**Mean nearest-neighbour distance and density across a set of crystals of space group P4/mmm that contain oxygen**

The table below lists the mean nearest-neighbour distance and density of 15 crystals of space group P4/mmm that contain oxygen. All values were calculated with PBEsol in VASP.

| crystal | mean nearest-neighbour distance (Å) | density (g/cm³) |
|---|---|---|
| Ba2Na3LaO6 | 2.302 | 4.495 |
| Sr2LaNbO6 | 2.241 | 5.279 |
| BaHfSnPbO6 | 2.219 | 8.799 |
| Rb2Hf2O5 | 2.211 | 6.962 |
| HfSnPb2O6 | 2.207 | 9.792 |
| Sr2ZrRuO6 | 2.150 | 5.953 |
| NaScSn2O6 | 2.147 | 5.284 |
| Sr2TiTaO6 | 2.146 | 6.655 |
| ScTaPb2O6 | 2.138 | 9.182 |
| Mg6ZnCdO8 | 2.103 | 4.673 |
| Ca2TaRuO6 | 2.082 | 6.223 |
| SrFeCO2 | 2.054 | 5.444 |
| La2AlGaO6 | 2.049 | 7.012 |
| Ba2VSiO6 | 2.040 | 6.559 |
| SrMn3O4 | 2.011 | 5.072 |

- The crystal with the largest mean nearest-neighbour distance is Ba2Na3LaO6 (2.302 Å), and the one with the smallest mean nearest-neighbour distance is SrMn3O4 (2.011 Å).
- Sorting the crystals by mean nearest-neighbour distance does not bring any order into the density. In this table, the two properties are not clearly related.
- For NaScSn2O6 the mean nearest-neighbour distance is 2.147 Å, and for ScTaPb2O6 it is 2.138 Å, which is very close. The density of the two is not close at all: 5.284 g/cm³ compared with 9.182 g/cm³.